Table of band gaps, crystals that contain zinc

The table below lists band gaps for 8 crystals that contain zinc, calculated with PBE+D3(BJ)+U in VASP. All calculations use structures relaxed previously with PBE. The mean atomic mass is not a calculated result. It follows directly from the formula.

| crystal | structure | mean atomic mass (u) | band gap (eV) |
|---|---|---|---|
| ZnO | zinc blende | 40.69 | 1.2 |
| ZnCdSeS | I2_12_12_1 | 72.21 | 1.2 |
| ZnCd3Se2S2 | Fmm2 | 78.08 | 0.9 |
| K2ZnSiSe4 | I-4 | 60.94 | 2.3 |
| Zn3CdSe2S2 | Fmm2 | 66.33 | 1.4 |
| ZnS | P6_3mc | 48.72 | 2.4 |
| Mg3Zn2O5 | R-3m | 28.37 | 2.7 |
| Zn2SeS | P-4m2 | 60.45 | 1.9 |

Sorting by band gap roughly reverses the order by mean atomic mass, with a larger band gap usually meaning a lower mean atomic mass. K2ZnSiSe4 and ZnO do not fit the tendency. The band gap of K2ZnSiSe4 is larger (2.3 eV against 1.2 eV), while its mean atomic mass is higher (60.94 u against 40.69 u).

As a rule, band gaps calculated with PBE+D3(BJ)+U come out smaller than measured.